**Calculated density, volume per atom and elastic constant C13 of crystals that contain bromine**

This table gives calculated values, not measured ones: the density, volume per atom and elastic constant C13 of 7 crystals that contain bromine, obtained with PET-OMat-S+D3(BJ) in UPET 0.3.1.

| crystal | structure | density (g/cm³) | volume per atom (Å³) | C13 (GPa) |
|---|---|---|---|---|
| TiPBr | P3m1 | 4.225 | 20.80 | 11 |
| Zn2BrCl3 | P3m1 | 3.944 | 22.24 | 9 |
| Mg2BrCl3 | P3m1 | 2.825 | 23.01 | 11 |
| Hg2BrN | R3m | 8.512 | 24.15 | 14 |
| KLaBrN | R3m | 4.531 | 24.91 | 24 |
| RbKIBr | P4/mmm | 3.242 | 42.43 | 3 |
| Cs2BrCl | R-3m | 3.502 | 45.19 | 11 |

Of all entries, KLaBrN reaches the highest elastic constant C13 (24 GPa), while RbKIBr shows the lowest (3 GPa). In general, the density rises with the elastic constant C13, although not in every case. Counter to this tendency, the density of Mg2BrCl3 (2.825 g/cm³) is lower than that of Zn2BrCl3 (3.944 g/cm³), even though the elastic constant C13 of Mg2BrCl3 is higher (11 GPa vs 9 GPa).